A comparison of change in volume per atom and distance to the site's neighbours among point defects in crystals that contain tellurium

The table below lists the change in volume per atom and distance to the site's neighbours of 8 point defects in crystals that contain tellurium, all calculated with PBE in the unnamed plane-wave code.

| crystal | crystal structure | defect | change in volume (%) | mean distance to neighbours (Å) |
|---|---|---|---|---|
| SnPb4Te2S3 | Fmm2 | Br-doped, cell of 30 atoms | 2.105 | 3.27 |
| ZnHg2Te3 | C2 | Li-doped, cell of 24 atoms | -3.970 | 2.77 |
| B2Te5 | I4/m | 25% Zn | 0.272 | 2.62 |
| Hg2TeS | P-4m2 | 12.5% Br, −0.5% biaxial strain in the (001) plane | 2.017 | 3.12 |
| PdTe2 | Pa-3 | 3.12% Br | 0.789 | 3.02 |
| Hg3TeS2 | P3m1 | Zn-doped, cell of 24 atoms | -2.110 | 2.51 |
| ZnTe | zinc blende | 3.7% Al | 0.916 | 2.69 |
| ZnCdTe2 | R3m | Sb-doped, cell of 28 atoms | 1.954 | 3.00 |

On the whole, the change in volume per atom follows the distance to the site's neighbours, with crystals of larger distance to the site's neighbours mostly showing a larger change in volume per atom. Comparing Li-doped ZnHg2Te3 with B2Te5 with 25% Zn shows a departure from the tendency: Li-doped ZnHg2Te3 has the larger distance to the site's neighbours (2.77 Å versus 2.62 Å) but the smaller change in volume per atom (-3.970 % versus 0.272 %). Among all entries, the largest distance to the site's neighbours is found for Br-doped SnPb4Te2S3 and the smallest distance to the site's neighbours for Zn-doped Hg3TeS2, with values of 3.27 Å and 2.51 Å respectively.